We have now completed PBE+U calculations in VASP for 12 crystals of space group Pmmm that contain oxygen, and the table below gives the resulting net spin moment per atom, volume per atom, lattice parameter b and formation energy for each of them.

<table>
<tr><th>crystal</th><th>net moment per atom (μB)</th><th>volume per atom (Å³)</th><th>b (Å)</th><th>formation energy (eV/atom)</th></tr>
<tr><td>Ca2LaMn3O7</td><td>0.00</td><td>13.86</td><td>4.084</td><td>−2.593</td></tr>
<tr><td>SrCaNi2O4</td><td>0.00</td><td>13.10</td><td>4.071</td><td>−2.018</td></tr>
<tr><td>Sr3MgNi4O8</td><td>0.00</td><td>13.05</td><td>4.061</td><td>−1.859</td></tr>
<tr><td>KBa3V4O12</td><td>0.15</td><td>12.44</td><td>5.638</td><td>−2.704</td></tr>
<tr><td>Ba2LaNi3O7</td><td>0.39</td><td>14.24</td><td>4.040</td><td>−2.218</td></tr>
<tr><td>Ba3SrCr4O12</td><td>0.40</td><td>12.36</td><td>5.587</td><td>−2.528</td></tr>
<tr><td>Ca2YMn3O7</td><td>1.00</td><td>13.39</td><td>4.016</td><td>−2.609</td></tr>
<tr><td>Sr2LuMn3O7</td><td>1.00</td><td>13.61</td><td>4.003</td><td>−2.667</td></tr>
<tr><td>Sr2LaMn3O7</td><td>1.03</td><td>14.50</td><td>4.109</td><td>−2.651</td></tr>
<tr><td>Ba2LuMn3O7</td><td>1.04</td><td>14.32</td><td>4.053</td><td>−2.669</td></tr>
<tr><td>Ba2LaMn3O7</td><td>1.07</td><td>15.27</td><td>4.138</td><td>−2.674</td></tr>
<tr><td>Sr2GdMn3O7</td><td>1.54</td><td>14.02</td><td>4.044</td><td>−2.642</td></tr>
</table>

The largest lattice parameter b in the table belongs to KBa3V4O12 (5.638 Å), and the smallest to Sr2LuMn3O7 (4.003 Å). As far as this table shows, the lattice parameter b and the formation energy vary independently of each other. The mean lattice parameter b of the 5 crystals that contain barium is 4.691 Å. The crystals that remain have a mean lattice parameter b of 4.055 Å. Calculations of this kind do not show whether all of these crystals can actually be made, and some of them exist only on paper.